**Results for point defects in crystals that contain germanium: maximum atomic spin moment and maximum gap near the Fermi level**

The following table holds maximum atomic spin moment and maximum gap near the Fermi level of 14 point defects in crystals that contain germanium, as computed with LDA in GPAW 26.7.0. The structures come from an earlier relaxation with PBE, a different method from the one used here.

```
crystal,crystal structure,defect,max. spin moment of an atom (μB),max. gap near the Fermi level (eV)
Si2GeO6,C2,2.78% N,0.302,3.05
Li2GeTeO6,R3,"Te vacancy, cell of 39 atoms",0.450,1.30
Si3GeO8,C2,12.5% N,0.300,3.63
Si2GeN4,I-42d,25% In,0.085,1.83
Ge2SiN4,I-42d,"Si vacancy, cell of 27 atoms",0.254,1.68
SiGeO4,I-4,"Ga-doped, cell of 30 atoms",0.124,4.10
Mg4SiGeO8,Ima2,"Mg vacancy (site 3 of 4), cell of 27 atoms",0.306,3.28
K2GeAs2,Ibam,"Sn-doped, cell of 30 atoms",0.163,0.36
Ge3N4,P6_3/m,"Ge vacancy, cell of 27 atoms",0.344,1.07
Hf2SiGeO8,I-4,"Nb-doped, cell of 24 atoms",0.711,2.79
Mg2SiGeN4,Pc,"Bi-doped, cell of 32 atoms",0.113,1.35
Si5GeN8,I-4,"C-doped, cell of 28 atoms",0.225,2.21
Li6MoGeO8,P2,"Li vacancy (site 5 of 6), cell of 31 atoms",0.161,2.25
Si3Ge3N8,P31c,"Sb-doped, cell of 28 atoms",0.165,1.35
```

For this set, knowing the maximum gap near the Fermi level tells us little about the maximum atomic spin moment. Nb-doped Hf2SiGeO8 has the largest maximum atomic spin moment in the table, at 0.711 μB, and Si2GeN4 with 25% In the smallest, at 0.085 μB.